How crystals that contain tin compare: band gaps

Quantum ESPRESSO was used to compute the band gaps of 8 crystals that contain tin with PBEsol+D3(BJ). The table collects the results. The atom positions and cell shapes come from an earlier relaxation with PBE. The mean atomic mass is not a calculated result. It follows directly from each formula.

| crystal | band gap (eV) | mean atomic mass (u) |
|---|---|---|
| Al2Sn (Immm) | 0.00 | 57.6 |
| LiAg2Sn (Heusler) | 0.00 | 85.3 |
| SiGeSn2O8 (Immm) | 1.15 | 38.8 |
| Zn2GeSnO6 (R3) | 1.53 | 41.8 |
| GeSnO4 (Immm) | 0.66 | 42.6 |
| Mg2GeSnO6 (R3) | 2.91 | 33.6 |
| Sn3N4 (P6_3/m) | 0.00 | 58.9 |
| SiSnC2 (P3m1) | 0.96 | 42.7 |

Crystals with a higher mean atomic mass mostly have a smaller band gap. The rule is not strict, though. Zn2GeSnO6 and SiGeSn2O8 go against the trend. The mean atomic mass is 41.8 u for Zn2GeSnO6 and 38.8 u for SiGeSn2O8. But the band gap is 1.53 eV for Zn2GeSnO6 and 1.15 eV for SiGeSn2O8, so it is larger for Zn2GeSnO6. 4 crystals in the table contain germanium. Their mean band gap is 1.56 eV. For the rest, it is 0.24 eV.

These are calculated results. They do not show whether all of the crystals can be made, and some of them exist only on paper.